What follows is a table of 10 crystals of space group I-4m2. For each, the Debye temperature, elastic constant C33, elastic constant C13 and Poisson's ratio come from calculations with LDA, carried out in SIESTA 5.4.2.

\begin{tabular}{lrrrr}
\hline
crystal & elastic Debye temperature (K) & C33 (GPa) & C13 (GPa) & Poisson's ratio \\
\hline
YSc2InN4 & 675 & 367.3 & 116 & 0.227 \\
AlIn2N3 & 459 & 199.8 & 134 & 0.316 \\
Ga3AsN2 & 437 & 169.3 & 104 & 0.298 \\
Be5SeS4 & 661 & 168.1 & 69 & 0.224 \\
Al2CuAsS2 & 391 & 117.1 & 71 & 0.317 \\
AlGa2As3 & 351 & 112.9 & 53 & 0.253 \\
In3AsN2 & 266 & 111.0 & 88 & 0.367 \\
AlIn2P3 & 350 & 105.3 & 58 & 0.285 \\
MgZn2SeS2 & 300 & 96.4 & 68 & 0.359 \\
AlIn2As3 & 280 & 91.1 & 50 & 0.286 \\
\hline
\end{tabular}

The Debye temperature ranges from 266 K for In3AsN2 up to 675 K for YSc2InN4. As a rule of thumb, the elastic constant C33 follows the Debye temperature here. A crystal whose Debye temperature is higher mostly has an elastic constant C33 that is higher. Compare MgZn2SeS2 and In3AsN2: the Debye temperature is higher for MgZn2SeS2 (300 K, against 266 K), while the elastic constant C33 is lower (96.4 GPa, against 111.0 GPa). Along AlIn2N3 459 K, AlIn2P3 350 K, AlIn2As3 280 K, which differ only in one element taken from successive rows of the same group, the Debye temperature decreases throughout. Of the crystals in the table, 5 contain arsenic. Their mean Debye temperature is 345 K, against 489 K for the others.